Below are Debye temperature and estimated Vickers hardness for 9 crystals that contain phosphorus. The values were computed with LDA, using the unnamed code. Unlike the other values, the mean atomic mass is not computed. It is derived from the formula.

| crystal | structure | elastic Debye temperature (K) | estimated Vickers hardness (GPa) | mean atomic mass (u) |
|---|---|---|---|---|
| B4PN3 | Cm | 1508 | 40 | 15 |
| B2PN | Cm | 1279 | 31 | 17 |
| B4P3N | Cm | 1117 | 26 | 19 |
| Ga4PN3 | P-43m | 548 | 13 | 44 |
| Ga2AsP | R3m | 386 | 8 | 61 |
| Ga2In2SbP3 | Cmm2 | 306 | 5 | 73 |
| GaIn3SbP3 | R3m | 281 | 5 | 79 |
| In4SbP3 | P-43m | 263 | 4 | 84 |
| In4As3P | P-43m | 251 | 4 | 89 |

Ranking the crystals by Debye temperature gives the ranking by mean atomic mass reversed, with no exception.